Calculated Debye temperature, elastic constant C12 and volume per atom for crystals of space group Pm-3m

Below are the Debye temperature, elastic constant C12 and volume per atom of 9 crystals of space group Pm-3m. All values were calculated with PBEsol using GPAW.

```
crystal,elastic Debye temperature (K),C12 (GPa),volume per atom (Å³)
Sc3GaC,594,37.73,17.440
Ca3PN,551,21.60,20.404
Mg3ZnS4,523,46.46,17.003
Sc3SnB,493,28.92,19.472
Ca3AsN,486,22.55,20.939
Ca3SbN,434,26.15,22.278
Ca3BiN,368,25.91,22.852
Mg3ZnSe4,366,38.54,19.771
Sb,208,18.22,28.690
```

With 46.46 GPa, Mg3ZnS4 has the highest elastic constant C12 listed, while Sb has the lowest at 18.22 GPa. Crystals with a larger volume per atom mostly have a lower elastic constant C12. Not every pair follows this. For Ca3SbN, the volume per atom is larger than for Ca3PN (22.278 Å³ against 20.404 Å³), but the elastic constant C12 is higher (26.15 GPa against 21.60 GPa). The series Ca3PN 21.60 GPa, Ca3AsN 22.55 GPa, Ca3SbN 26.15 GPa, Ca3BiN 25.91 GPa changes one element down a group, yet the elastic constant C12 does not move steadily either way. Of the crystals in the table, 4 contain calcium. Their mean elastic constant C12 is 24.05 GPa, while the remaining ones average 33.97 GPa.